Here are 9 point defects in crystals that contain tantalum, and for each one we've got the outward shift of the neighbours, defect formation energy and maximum shift of a host atom, computed with SevenNet-l3i5 using SevenNet 0.13.0.

```
crystal,crystal structure,defect,mean outward shift of neighbours (Å),defect formation energy (eV),max. shift of a host atom (Å)
Li2TaNbO6,R3,"Ta-on-Nb antisite, cell of 40 atoms",-0.01,-1.18,0.030
TaWC2,Pmm2,"W-on-Ta antisite, cell of 32 atoms",-0.01,-0.13,0.036
TaNbN,P31m,"N vacancy (site 1 of 2), cell of 26 atoms",0.01,2.73,0.044
K3TaNb2O9,P4mm,"K vacancy (site 1 of 3), cell of 29 atoms",0.01,4.04,0.064
Ta2Al5Ag,P4/mmm,"Ta-on-Al antisite (next to 8 Al and 4 Ta), cell of 32 atoms",0.02,0.10,0.095
ScTaO4,Cmmm,"Ta-on-Sc antisite, cell of 24 atoms",-0.11,3.54,0.130
TaCu3Se4,P-43m,"Se vacancy, cell of 31 atoms",0.16,2.83,0.248
TiTaPb2O6,P4/mmm,"Pb vacancy, cell of 29 atoms",0.02,-1.79,0.283
TaNb3Se8,P2/m,"Se vacancy (site 3 of 4), cell of 23 atoms",0.31,2.69,0.363
```

The largest outward shift of the neighbours in the table belongs to the Se vacancy in TaNb3Se8, at 0.31 Å, and the smallest to the Ta-on-Sc antisite in ScTaO4, at −0.11 Å. There's a general trend here: the larger the outward shift of the neighbours, the larger the maximum shift of a host atom, more or less. One exception is the N vacancy in TaNbN against the Ta-on-Sc antisite in ScTaO4: the N vacancy in TaNbN has the larger outward shift of the neighbours (0.01 Å versus −0.11 Å), but its maximum shift of a host atom is smaller, 0.044 Å versus 0.130 Å. A note on the defects: they are neutral, and the energies assume atoms are exchanged with the pure elements.